## Elastic constant C11, Debye temperature and elastic constant C33 for crystals of two elements

We calculated the elastic constant C11, Debye temperature and elastic constant C33 of 15 crystals of two elements at the PET-OMat-S level with UPET 0.3.1. The values are listed in the table below.

| crystal | C11 (GPa) | elastic Debye temperature (K) | C33 (GPa) |
|---|---|---|---|
| PtSn (NiAs type) | 150 | 214.69 | 255.74 |
| Na3Sb (P6_3/mmc) | 38 | 216.75 | 42.52 |
| HfCu3 (P6_3/mmc) | 157 | 219.73 | 198.01 |
| AlSb (wurtzite) | 88 | 278.50 | 97.11 |
| FeSe (NiAs type) | 133 | 224.61 | 144.16 |
| Ge3Pb (P-4m2) | 79 | 211.61 | 67.77 |
| Re3W (P4/mmm) | 483 | 268.55 | 377.56 |
| SiC4 (R-3m) | 603 | 1464.99 | 771.29 |
| Cu2Ir (CdI2 type) | 371 | 350.13 | 317.84 |
| LaY2 (P-6m2) | 52 | 182.57 | 58.63 |
| Fe4Ni (I4/m) | 243 | 411.08 | 194.38 |
| HgS (wurtzite) | 72 | 167.04 | 84.26 |
| ZnTe (wurtzite) | 71 | 210.86 | 86.40 |
| LiBi (P4/mmm) | 70 | 120.95 | 49.40 |
| Co4W (I4/m) | 335 | 442.53 | 292.34 |

Across the table, the Debye temperature is highest for SiC4 (1464.99 K) and lowest for LiBi (120.95 K). On the whole, the Debye temperature tends to be higher where the elastic constant C11 is higher. The trend does not hold for HgS and Na3Sb. The elastic constant C11 is higher for HgS (72 GPa) than for Na3Sb (38 GPa), but the Debye temperature of HgS, 167.04 K, is lower than the 216.75 K of Na3Sb.